## Computed elastic constant C44, volume per atom, Young's modulus and density of crystals that contain tantalum

All values in the table come from PET-MAD-S 1.6 calculations in UPET, and they cover the elastic constant C44, volume per atom, Young's modulus and density of 8 crystals that contain tantalum.

```
crystal               C44 (GPa)  volume per atom (Å³)  Young's modulus (GPa)  density (g/cm³)
TaNbGe2 (P4/mmm)           16.5                 17.81                 141.69             9.77
Li2TaNbN2Cl2 (P-6m2)       17.7                 13.16                 102.33             6.10
Ta7Nb (Im-3m)              43.8                 18.17                  88.04            15.53
TaNbC (P3m1)               68.2                 13.95                 249.60            11.34
Ta3NbC4 (I4/mmm)           88.2                 11.15                 351.76            12.73
TaNb2Ru9 (P4/mmm)         148.2                 14.55                 231.24            12.14
Hf2Ta3C5 (R-3m)           200.8                 11.61                 384.98            13.72
TaV2N3 (P-6m2)            234.3                  9.35                 586.20             9.61
```

In terms of elastic constant C44, the range runs from 16.5 GPa for TaNbGe2 up to 234.3 GPa for TaV2N3. Where the Young's modulus is higher, the elastic constant C44 tends to be higher too. TaNbGe2 doesn't follow this. Its Young's modulus is higher than that of Ta7Nb (141.69 GPa against 88.04 GPa), yet its elastic constant C44, 16.5 GPa, is lower than the 43.8 GPa of Ta7Nb.